**Calculated values of maximum atomic spin moments across crystals of space group Cmmm**

Using PBEsol as implemented in VASP 6.6.1, we computed the maximum atomic spin moments of 16 crystals of space group Cmmm. The table below summarizes these values. The column for mean atomic mass is derived from each formula and does not depend on the calculations.

| crystal | max. spin moment of an atom (μB) | mean atomic mass (u) |
|---|---|---|
| Ni2PbO3 | 0.24 | 62.10 |
| HfTi3Se8 | 0.40 | 79.49 |
| Co3Si2Ge | 0.51 | 50.93 |
| Ag3Ru | 0.70 | 106.17 |
| Sr4WMoO8 | 0.85 | 54.16 |
| BaCo2O3 | 1.15 | 50.53 |
| HfRu2Pb3O9 | 1.20 | 76.41 |
| SrCo2O3 | 1.35 | 42.25 |
| YCo4Ni | 1.48 | 63.89 |
| VAsBr | 1.68 | 68.59 |
| CrNF | 2.46 | 28.33 |
| Fe2CoNi2Pt3 | 2.98 | 109.16 |
| Li2FeCl4 | 3.49 | 30.22 |
| TaMnSe2O2 | 3.54 | 70.97 |
| FeCuCl4 | 3.61 | 43.53 |
| Ba3EuSi8 | 6.52 | 65.72 |

Sorting the crystals by mean atomic mass brings no visible order to their maximum atomic spin moment. The values of the maximum atomic spin moment span from 0.24 μB, found for Ni2PbO3, to 6.52 μB, found for Ba3EuSi8.